Values of mean nearest-neighbour distance and density in crystals of four elements

The mean nearest-neighbour distance and density of 9 crystals of four elements are given in the table. All of them were obtained from calculations with r2SCAN in the unnamed code.

| crystal | mean nearest-neighbour distance (Å) | density (g/cm³) |
|---|---|---|
| LiInSnO4 (Pmc2_1) | 1.999 | 5.988 |
| ZrNbSn2O6 (R3m) | 2.068 | 6.041 |
| TiVSiC (R3m) | 2.192 | 4.720 |
| Nb6AlSiC4 (P-6m2) | 2.297 | 6.917 |
| MgZnSiS4 (Imma) | 2.349 | 3.105 |
| Cs2InTlF6 (Fm-3m) | 2.392 | 5.490 |
| Al3NiCuRh (Amm2) | 2.450 | 6.491 |
| ZnInPTe (R3m) | 2.471 | 5.191 |
| Al3CuPtRh (P4mm) | 2.589 | 9.046 |

If you sort the crystals by density, the mean nearest-neighbour distance jumps around without any clear trend.